### Table of effective electron mass and formation energy for crystals that contain gallium

Table lists 11 crystals that contain gallium with effective electron mass and formation energy, calculated with revPBE in GPAW. Not all of these crystals are necessarily makeable. This type of calculation does not decide that, and some exist only on paper.

\begin{tabular}{lrr}
\hline
crystal & electron mass (mₑ) & formation energy (eV/atom) \\
\hline
Ga8As3P5 (Pm) & 0.07 & -0.3779 \\
Al3GaSbAs3 (R3m) & 0.07 & -0.3670 \\
Al3GaSb3As (R3m) & 0.12 & -0.2362 \\
YAlGaN3 (Imm2) & 0.17 & -0.6542 \\
Al2GaInN4 (P3m1) & 0.18 & -0.5380 \\
YAl2GaN4 (P3m1) & 0.24 & -0.8568 \\
ScGaIn2O6 (R3) & 0.28 & -1.9240 \\
LuAl2GaO6 (R3) & 0.35 & -2.5673 \\
YAl2GaO6 (R3) & 0.38 & -2.5667 \\
ScAl2GaO6 (R3) & 0.42 & -2.6062 \\
ScAlGaN3 (Imm2) & 0.51 & -0.8117 \\
\hline
\end{tabular}

Mean effective electron mass: 0.09 mₑ for the 3 crystals that contain arsenic, 0.32 mₑ for the others. Where the effective electron mass is larger, the formation energy is mostly lower. ScAlGaN3 vs LuAl2GaO6: the effective electron mass of ScAlGaN3 is larger (0.51 mₑ vs 0.35 mₑ), its formation energy higher (-0.8117 eV/atom vs -2.5673 eV/atom). Contrary to the trend.